For this part of the report we calculated the elastic constant C11, band gap and density of 10 crystals that contain indium using r2SCAN+D4 in the unnamed code, and the results are collected in the table. Only the mean atomic mass is not a calculated result here. It follows from the formula alone.

| crystal | C11 (GPa) | mean atomic mass (u) | band gap (eV) | density (g/cm³) |
|---|---|---|---|---|
| GaInCu2O4 (P-6m2) | 205.1 | 47.0 | 0.804 | 6.42 |
| InCuO2 (P6_3/mmc) | 193.4 | 52.6 | 0.697 | 6.44 |
| In3AsP2 (I-4m2) | 117.3 | 80.2 | 0.739 | 5.05 |
| NaInS2 (R-3m) | 117.3 | 50.5 | 2.319 | 4.05 |
| Ga3InSe2S2 (P3m1) | 99.8 | 68.3 | 1.526 | 4.65 |
| In2Au (antifluorite) | 98.6 | 142.2 | 0.000 | 10.13 |
| CuInS2 (P6_3/mmc) | 85.8 | 60.6 | 1.277 | 4.48 |
| In2SeS (P-6m2) | 74.2 | 85.2 | 0.994 | 5.00 |
| In2SeS (P-3m1) | 74.0 | 85.2 | 1.061 | 5.00 |
| InCuSe2 (P6_3/mmc) | 66.8 | 84.1 | 0.637 | 5.36 |

Looking at the elastic constant C11, the two ends are GaInCu2O4 (205.1 GPa) and InCuSe2 (66.8 GPa). Crystals with a higher elastic constant C11 mostly have a lower mean atomic mass.

One case that goes against this is In2Au compared with InCuSe2. With an elastic constant C11 of 98.6 GPa against 66.8 GPa, In2Au has the higher elastic constant C11, but its mean atomic mass of 142.2 u is higher than the 84.1 u of InCuSe2. Ga3InSe2S2 (99.8 GPa) and In2Au (98.6 GPa) hardly differ in elastic constant C11. Their mean atomic masses, however, are 68.3 u and 142.2 u.